## Crystals that contain sulfur compared by longitudinal speed of sound, Young's modulus, density and elastic constant C12

For 8 crystals that contain sulfur, we calculated longitudinal speed of sound, Young's modulus, density and elastic constant C12 with PBEsol, using VASP. The results are given in the following table.

```
crystal               longitudinal speed of sound (km/s)  Young's modulus (GPa)  density (g/cm³)  C12 (GPa)
CdPb2Te2S (P-3m1)                                   3.22                     56              7.9       38.8
LiAgS (half-Heusler)                                4.39                     61              4.8       47.4
Zn3HgSe2S2 (P3m1)                                   4.18                     68              5.8       51.1
CuAsS2 (P3m1)                                       5.46                    101              4.7       52.0
BeAg2SnS4 (I-42m)                                   4.57                     60              4.8       60.6
MgSiS3 (R-3)                                        7.20                    115              2.8       66.0
ZnAg2SiS4 (I-4)                                     4.75                     57              4.5       66.5
Ga2S3 (R-3c)                                        5.59                     85              4.4       84.0
```

- The density ranges from 2.8 g/cm³ for MgSiS3 to 7.9 g/cm³ for CdPb2Te2S.
- There is a general tendency for the longitudinal speed of sound to be lower in crystals whose density is higher.
- An exception is found in CuAsS2 and ZnAg2SiS4. The density is 4.7 g/cm³ for CuAsS2 and 4.5 g/cm³ for ZnAg2SiS4, so CuAsS2 has the higher density, while its longitudinal speed of sound, 5.46 km/s, is higher than that of ZnAg2SiS4, 4.75 km/s.